The following table reports calculated ionisation energy and band gap for 8 films that contain phosphorus, obtained with PBEsol in GPAW.

| crystal | crystal structure | film | ionisation energy (eV) | band gap (eV) |
|---|---|---|---|---|
| Na4HgP2(11-20) | R-3m | 7.5 Å | 3.512 | 0.473 |
| Mg2PCl(11-20) | P-6m2 | 9.0 Å | 5.029 | 1.752 |
| In3SbAsP(11-20) | P3m1 | 4.4 Å | 5.102 | 1.454 |
| AlGeP(11-20) | P3m1 | 7.8 Å | 5.151 | 0.521 |
| In3As2P(100) | Imm2 | 4.3 Å | 5.192 | 1.556 |
| Ga2In2AsP2N(11-20) | – | 8 Å, N at the surface | 5.257 | 1.010 |
| Ga2PN(11-20) | P3m1 | 7.0 Å | 5.324 | 1.126 |
| AlP(110) | zinc blende | 7.7 Å | 5.785 | 1.325 |

Among the crystals considered, Mg2PCl(11-20) has the largest band gap (1.752 eV), whereas Na4HgP2(11-20) has the smallest band gap (0.473 eV). Within this set, the ionisation energy and the band gap show no clear relation to each other. In3As2P(100) and Ga2In2AsP2N(11-20) have nearly the same ionisation energy (5.192 eV and 5.257 eV) but clearly different values of the band gap (1.556 eV and 1.010 eV).